## Bulk modulus, formation energy, Young's modulus and elastic constant C44 of crystals that contain cadmium, calculated values

The following table gives the bulk modulus, formation energy, Young's modulus and elastic constant C44 for 8 crystals that contain cadmium. These values come from MACE-MPA-0 calculations carried out in MACE.

```
crystal	structure	bulk modulus (GPa)	formation energy (eV/atom)	Young's modulus (GPa)	C44 (GPa)
CdSnAs2	I-42d	47	-0.134	39	19.3
BaCd3Te4	Pm-3m	35	-0.538	40	10.8
RbScCdN2	P-4m2	43	-0.363	41	2.4
SrCd2As2	P-3m1	48	-0.637	65	22.9
Zn2CdO3	P6_3mc	111	-1.392	82	23.1
MgCdSi2P4	I-4	81	-0.333	82	41.6
MgCdO2	P-4m2	96	-1.930	82	42.9
Be4CdTeS4	R3m	67	-0.701	83	27.1
```

Where the elastic constant C44 is higher, the bulk modulus is usually higher too. Compared with Zn2CdO3, MgCdSi2P4 has a higher elastic constant C44 (41.6 GPa against 23.1 GPa) but a lower bulk modulus (81 GPa against 111 GPa), contrary to the trend.